The maximum atomic spin moments given here for 6 crystals that contain manganese were obtained by calculation, using rVV10 as implemented in VASP. The calculations use structures that had first been relaxed with PBE. The mean atomic mass in the table is not a result of the calculations. It follows directly from the chemical formula.

\begin{tabular}{lrrr}
\hline
crystal & structure & max. spin moment of an atom (μB) & mean atomic mass (u) \\
\hline
MnGe3Se2S2 & Imm2 & 4.27 & 61.86 \\
Rb2MnS2 & Ibam & 4.18 & 58.00 \\
Rb2MnTe2 & Ibam & 4.16 & 96.21 \\
MnAs & NiAs type & 2.80 & 64.93 \\
MnP & Pnma & 1.46 & 42.96 \\
MnGa4 & Im-3m & 1.15 & 66.77 \\
\hline
\end{tabular}

The maximum atomic spin moment ranges from 1.15 μB for MnGa4 to 4.27 μB for MnGe3Se2S2. There is no clear connection between the maximum atomic spin moment and the mean atomic mass among these crystals. The maximum atomic spin moment hardly separates Rb2MnS2 (4.18 μB) from Rb2MnTe2 (4.16 μB), whereas the mean atomic mass does: 58.00 u for Rb2MnS2 and 96.21 u for Rb2MnTe2.